Lithium vacancies and their maximum shift of a host atom, outward shift of the neighbours and defect formation energy

The following table holds calculated maximum shift of a host atom, outward shift of the neighbours and defect formation energy for 13 lithium vacancies. VASP 6.6.1 was used with r2SCAN for all of them.

```
crystal  crystal structure                                                defect  max. shift of a host atom (Å)  mean outward shift of neighbours (Å)  defect formation energy (eV)
Li2CdPd            Heusler                          Li vacancy, cell of 31 atoms                          0.447                                -0.198                         0.944
Li2AuGe              F-43m  Li vacancy (next to 4 Ge and 4 Li), cell of 31 atoms                          0.240                                -0.147                         1.043
Li3Pb                Fm-3m  Li vacancy (next to 4 Li and 4 Pb), cell of 31 atoms                          0.214                                -0.127                         0.715
LiAlAg2            Heusler                          Li vacancy, cell of 31 atoms                          0.073                                -0.073                         1.369
Li5Tl2                R-3m            Li vacancy (site 2 of 3), cell of 27 atoms                          0.242                                -0.051                         0.979
LiInAg2            Heusler                          Li vacancy, cell of 31 atoms                          0.045                                -0.045                         1.461
LiZn3             P6_3/mmc                          Li vacancy, cell of 23 atoms                          0.058                                -0.043                         0.546
Li3Sb           Cu3Au type            Li vacancy (site 1 of 2), cell of 31 atoms                          0.120                                -0.020                         1.169
LiBr              wurtzite                          Li vacancy, cell of 35 atoms                          0.045                                 0.024                         4.889
LiF              rock salt                          Li vacancy, cell of 31 atoms                          0.080                                 0.080                         7.485
Li3BiO4               P2/c            Li vacancy (site 2 of 3), cell of 31 atoms                          0.263                                 0.105                         5.344
LiNbO3                 R3c                          Li vacancy, cell of 39 atoms                          0.142                                 0.111                         5.683
Li7NbO6                 R3            Li vacancy (site 3 of 3), cell of 27 atoms                          0.150                                 0.119                         4.566
```

The Li vacancy in LiF has the highest defect formation energy, with 7.485 eV. The Li vacancy in LiZn3 has the lowest, with 0.546 eV. Crystals with a larger outward shift of the neighbours mostly have a higher defect formation energy as well. The tendency does not hold for the Li vacancy in LiZn3 and the Li vacancy in Li2AuGe. The outward shift of the neighbours of the Li vacancy in LiZn3 is -0.043 Å, that of the Li vacancy in Li2AuGe is -0.147 Å. The defect formation energy of the Li vacancy in LiZn3 is 0.546 eV, that of the Li vacancy in Li2AuGe is 1.043 eV, so it is lower for the Li vacancy in LiZn3. The Li vacancy in Li7NbO6 and the Li vacancy in LiF are another exception. The Li vacancy in Li7NbO6 has the larger outward shift of the neighbours, with 0.119 Å against 0.080 Å. Yet its defect formation energy of 4.566 eV is lower than that of the Li vacancy in LiF, which is 7.485 eV.

Each defect is neutral. Its energy assumes that atoms are exchanged with the pure elements.